Calculated minimum direct gaps of crystals that contain tin

The minimum direct gaps shown below were not measured but calculated, with PW91 in FLEUR MaX-R8.1, for 7 crystals that contain tin. For these calculations we started from crystal structures that had been relaxed with LDA. The mean atomic mass is listed only for comparison, since it can be found from the formula without any calculation.

| crystal | minimum direct gap (eV) | mean atomic mass (u) |
|---|---|---|
| Ca2TiSnO6 (P4/mmm) | 2.55 | 34.3 |
| Sr2TiSnO6 (P4/mmm) | 2.43 | 43.8 |
| Ba2TiSnO6 (P4/mmm) | 2.15 | 53.7 |
| SnO2 (fluorite) | 1.98 | 50.2 |
| SnO2 (P4_2/nmc) | 1.29 | 50.2 |
| SnC (zinc blende) | 0.89 | 65.4 |
| GeSnTe2 (Cm) | 0.24 | 111.6 |

- There is a clear inverse trend between the mean atomic mass and the minimum direct gap. On the whole, the crystals with a higher mean atomic mass show a smaller minimum direct gap.
- Not every pair follows the trend, however. Ba2TiSnO6 has a higher mean atomic mass than SnO2 (P4_2/nmc), with 53.7 u compared with 50.2 u, but its minimum direct gap of 2.15 eV is larger than the 1.29 eV of SnO2 (P4_2/nmc).
- Of all the crystals listed, Ca2TiSnO6 has the largest minimum direct gap (2.55 eV) and GeSnTe2 the smallest (0.24 eV).